## A table of density, effective hole mass, longitudinal speed of sound and band gap for crystals that contain phosphorus

This table gathers calculated values of density, effective hole mass, longitudinal speed of sound and band gap for 16 crystals that contain phosphorus. The calculations used PBEsol and were run in Quantum ESPRESSO.

| crystal | density (g/cm³) | hole mass (mₑ) | longitudinal speed of sound (km/s) | band gap (eV) |
|---|---|---|---|---|
| Li2SbPO6 (R-3) | 4.9 | 2.2 | 8.27 | 2.32 |
| LiPN2 (I-42d) | 2.9 | 1.2 | 9.56 | 3.63 |
| SrCa2P2 (P-3m1) | 2.8 | 0.7 | 5.23 | 1.54 |
| Ca3PF3 (Pm-3m) | 2.4 | 0.5 | 6.37 | 2.18 |
| Al4PN3 (Pm) | 3.0 | 0.4 | 9.34 | 0.47 |
| Al3InP4 (I-42m) | 3.1 | 0.3 | 6.69 | 1.56 |
| Al5As3P2 (I-4m2) | 3.2 | 0.3 | 6.46 | 1.29 |
| Al4As3P (Amm2) | 3.4 | 0.3 | 6.20 | 1.17 |
| AlGa2P3 (I-4m2) | 3.5 | 0.3 | 6.56 | 1.47 |
| Ga2BP3 (I-4m2) | 4.0 | 0.2 | 7.03 | 0.52 |
| Ba2AuP (Heusler) | 7.1 | 0.2 | 3.29 | 0.53 |
| Al4Sb3P (P-43m) | 3.9 | 0.2 | 5.14 | 0.80 |
| AlGeP (P3m1) | 3.4 | 0.2 | 6.47 | 0.62 |
| AlGaTlP3 (P3m1) | 4.9 | 0.1 | 5.09 | 0.50 |
| GaIn3P4 (P-43m) | 4.7 | 0.1 | 5.06 | 0.75 |
| Ga2In2AsP3 (Amm2) | 4.8 | 0.1 | 5.06 | 0.55 |

In this set, the longitudinal speed of sound spans 3.29 km/s (Ba2AuP) to 9.56 km/s (LiPN2). The effective hole mass and the longitudinal speed of sound broadly rise together: where the effective hole mass is larger, the longitudinal speed of sound is mostly higher. For SrCa2P2 and Ga2BP3 the pattern is reversed: SrCa2P2 leads in effective hole mass (0.7 mₑ against 0.2 mₑ), yet its longitudinal speed of sound is lower (5.23 km/s against 7.03 km/s).